## Band gap and formation energy of crystals that contain oxygen, calculated values

For 12 crystals that contain oxygen, the band gap and formation energy given below were calculated at the PBE+D3(BJ) level using GPAW. The mean atomic mass requires no calculation beyond the formula and is given for reference.

```
crystal            mean atomic mass (u)  band gap (eV)  formation energy (eV/atom)
BiClO (P4/nmm)                     86.8          2.605                       −1.39
GeSn2O2 (I-4m2)                    68.4          0.000                       −0.49
CdSnO2 (P4/nmm)                    65.8          0.992                       −1.04
AlAuO2 (P3m1)                      64.0          0.000                       −1.28
Zn3CdSn2O6 (Pmm2)                  53.5          0.340                       −1.08
ZnAg2SiO4 (P-3m1)                  46.7          0.000                       −0.97
Nb2SbAsO8 (Pm)                     42.5          2.371                       −1.99
Mo2S3O3 (Cmm2)                     42.0          0.000                       −0.99
ScInO3 (P3m1)                      41.6          1.205                       −2.40
ZnO (P4_2/mnm)                     40.7          0.786                       −1.40
AlCuO2 (P4/mmm)                    30.6          0.000                       −1.27
VAsO5 (Pmn2_1)                     29.4          1.622                       −1.49
```

In general, the band gap is smaller where the formation energy is higher, although the trend is not strict. BiClO and ScInO3 run against this tendency. The formation energy of BiClO is higher (−1.39 eV/atom against −2.40 eV/atom), yet its band gap is larger (2.605 eV against 1.205 eV). With formation energy values of −1.39 eV/atom and −1.40 eV/atom, BiClO and ZnO are close in this respect. Their band gap, however, is 2.605 eV and 0.786 eV respectively.